We calculated the substitution energy and distance to the site's neighbours of 11 hydrogen-doped crystals with SevenNet-0 in SevenNet and give the results in the table.

| crystal | crystal structure | defect | substitution energy (eV) | mean distance to neighbours (Å) |
|---|---|---|---|---|
| OsO3 | ReO3 type | H-doped, cell of 32 atoms | 1.03 | 1.93 |
| RuO2 | Pa-3 | H-doped, cell of 24 atoms | 2.71 | 2.04 |
| LiNbO3 | R-3 | H-doped, cell of 40 atoms | 3.38 | 2.32 |
| GeO2 | Pbcn | H-doped, cell of 24 atoms | 3.56 | 2.02 |
| ZrO2 | P4_2/nmc | H-doped, cell of 24 atoms | 4.68 | 2.09 |
| Cs3AlF6 | Fm-3m | H-doped, cell of 40 atoms | 4.87 | 1.76 |
| Al3GaO6 | Cm | H-doped, cell of 40 atoms | 4.88 | 2.10 |
| TiO2 | C222_1 | H-doped, cell of 36 atoms | 4.93 | 1.80 |
| ThO2 | fluorite | H-doped, cell of 24 atoms | 5.13 | 2.46 |
| HfO2 | Pca2_1 | H-doped, cell of 24 atoms | 5.42 | 2.21 |
| SiO2 | I-42d | H-doped, cell of 24 atoms | 6.14 | 1.59 |

No crystal here has a distance to the site's neighbours above that of H-doped ThO2, which is 2.46 Å, and none has one below that of H-doped SiO2, which is 1.59 Å. The distances to the site's neighbours do not follow the substitution energies in any clear way in these data. The energies listed are for neutral defects, where atoms are exchanged with the pure elements.